For this exercise we calculated the lattice parameter a and elastic constant C13 of 12 crystals of space group P-4m2 that contain arsenic with PET-OMat-S, using UPET 0.3.1, and collected the results in the table.

| crystal | a (Å) | C13 (GPa) |
|---|---|---|
| Al3CuAs2S2 | 3.923 | 54.8 |
| Al2AsP | 3.972 | 54.2 |
| Ga2AsN | 3.636 | 54.0 |
| TiAl2GaAs4 | 4.044 | 51.2 |
| Ga2AsP | 3.980 | 45.5 |
| AlInAs2 | 4.205 | 42.9 |
| In3AsP2 | 4.268 | 41.2 |
| In2AsP | 4.295 | 39.9 |
| GaInAs2 | 4.214 | 38.1 |
| Mg4ZnCdAs4 | 3.922 | 36.5 |
| In6Sb5As | 4.638 | 31.6 |
| CuAsTe2 | 4.741 | 28.4 |

Of the crystals in the table, CuAsTe2 has the largest lattice parameter a, 4.741 Å, and Ga2AsN has the smallest, 3.636 Å. Crystals with a larger lattice parameter a mostly have a lower elastic constant C13, although this is a tendency rather than a strict rule. Compare TiAl2GaAs4 with Mg4ZnCdAs4. Although TiAl2GaAs4 has the larger lattice parameter a of the two (4.044 Å against 3.922 Å), its elastic constant C13 of 51.2 GPa is higher than the 36.5 GPa of Mg4ZnCdAs4. Compare also Al3CuAs2S2 with Ga2AsN. With 3.923 Å against 3.636 Å, Al3CuAs2S2 has the larger lattice parameter a, while its elastic constant C13 is higher: 54.8 GPa for Al3CuAs2S2 and 54.0 GPa for Ga2AsN. With a lattice parameter a of 3.923 Å and 3.922 Å, Al3CuAs2S2 and Mg4ZnCdAs4 are almost alike in this respect. Their elastic constant C13 is not: 54.8 GPa against 36.5 GPa. Consider Al2AsP 3.972 Å, Ga2AsP 3.980 Å, In2AsP 4.295 Å. Only one element changes, down a group, and the lattice parameter a goes up at every step.